Each of the 8 films with (001) faces below appears with its surface energy and density of states at the Fermi level, computed with PBEsol in VASP.

```
crystal	crystal structure	film	surface energy (J/m²)	DOS at the Fermi level (states/eV per atom)
Ni(001)	fcc	8.7 Å	2.63	1.75
TaSi2(001)	I4/mmm	4.1 Å	2.27	0.84
NiCu(001)	P4/nmm	7.0 Å	1.83	1.34
TiAl2(001)	I4_1/amd	6.0 Å	1.75	0.34
BeInN(001)	Cmce	10.1 Å	1.63	0.09
Co3Se4(001)	C2/m	15.8 Å	1.28	0.79
NiSi(001)	P2_13	11.2 Å	1.07	0.32
NiS(001)	rock salt	11.6 Å	0.53	0.72
```

Crystals with a higher surface energy mostly have a higher density of states at the Fermi level as well. This does not hold for BeInN(001) and NiS(001). The surface energy of BeInN(001) is higher (1.63 J/m² against 0.53 J/m²), while its density of states at the Fermi level is lower (0.09 states/eV per atom against 0.72 states/eV per atom). Likewise, the pair of TiAl2(001) and Co3Se4(001) does not follow the pattern, since TiAl2(001) has the higher surface energy (1.75 J/m² against 1.28 J/m²) while its density of states at the Fermi level (0.34 states/eV per atom) is lower than that of Co3Se4(001) (0.79 states/eV per atom). Of all entries, Ni(001) has the highest density of states at the Fermi level (1.75 states/eV per atom) and BeInN(001) the lowest (0.09 states/eV per atom). Taking only the 4 crystals that contain nickel, the mean density of states at the Fermi level comes to 1.03 states/eV per atom. The remaining crystals give 0.52 states/eV per atom.